Crystals of space group P-43m compared by minimum optical phonon frequency, minimum direct gap, static permittivity and electronic permittivity

For 19 crystals of space group P-43m, the minimum optical phonon frequency, minimum direct gap, static permittivity and electronic permittivity given here were computed with PBEsol, using the unnamed code.

| crystal | min. optical phonon at Γ (cm⁻¹) | minimum direct gap (eV) | static relative permittivity | electronic relative permittivity |
|---|---|---|---|---|
| Hf3GeO8 | 107.66 | 4.37 | 21 | 5.01 |
| ZrHf3O8 | −118.19 | 4.33 | 35 | 5.35 |
| Hf3SnO8 | 113.15 | 3.97 | 34 | 5.20 |
| CuBC4N4 | 89.27 | 3.44 | 3 | 3.26 |
| Mg3ZnS4 | 102.64 | 2.86 | 7 | 4.58 |
| Be4SeS3 | 177.08 | 2.44 | 7 | 5.58 |
| Mg3BeTe4 | 52.12 | 2.37 | 8 | 6.15 |
| Be4S3O | 238.62 | 2.32 | 9 | 5.27 |
| TaCu3S4 | 88.40 | 2.30 | 7 | 6.47 |
| ZrSn3C4 | 125.31 | 2.12 | 16 | 11.16 |
| NbCu3S4 | 90.72 | 2.09 | 7 | 6.81 |
| Mg3ZnSe4 | 71.52 | 2.08 | 8 | 5.33 |
| Mg3ZnTe4 | 50.56 | 1.84 | 9 | 6.34 |
| Zn4SeS3 | 80.56 | 1.79 | 9 | 6.41 |
| Zn3CdS4 | 69.08 | 1.72 | 9 | 6.19 |
| Be4Se3O | 144.09 | 1.56 | 10 | 6.16 |
| B4PN3 | 476.06 | 1.52 | 8 | 6.17 |
| Al3GaP4 | 112.82 | 1.49 | 11 | 8.89 |
| VCu3S4 | 95.11 | 1.41 | 8 | 7.57 |

- No crystal here exceeds Hf3GeO8 in minimum direct gap, and none falls below VCu3S4, whose value of 1.41 eV compares with 4.37 eV for Hf3GeO8.
- Sorting the table by minimum direct gap shows the electronic permittivity changing in the opposite direction in most cases, if not in all.
- Not every pair follows it, however. For ZrSn3C4 the minimum direct gap is 2.12 eV and for B4PN3 it is 1.52 eV, so ZrSn3C4 has the larger minimum direct gap, but its electronic permittivity of 11.16 is higher than the 6.17 found for B4PN3.
- In the sequence Mg3ZnS4 2.86 eV, Mg3ZnSe4 2.08 eV, Mg3ZnTe4 1.84 eV, only one element changes, descending its group, and the minimum direct gap goes down each time.
- Although ZrSn3C4 and NbCu3S4 are almost equal in minimum direct gap (2.12 eV and 2.09 eV), they differ markedly in electronic permittivity (11.16 and 6.81).

The phonon frequencies below include negative entries, which by convention mark imaginary modes and indicate that this form of the structure is not stable.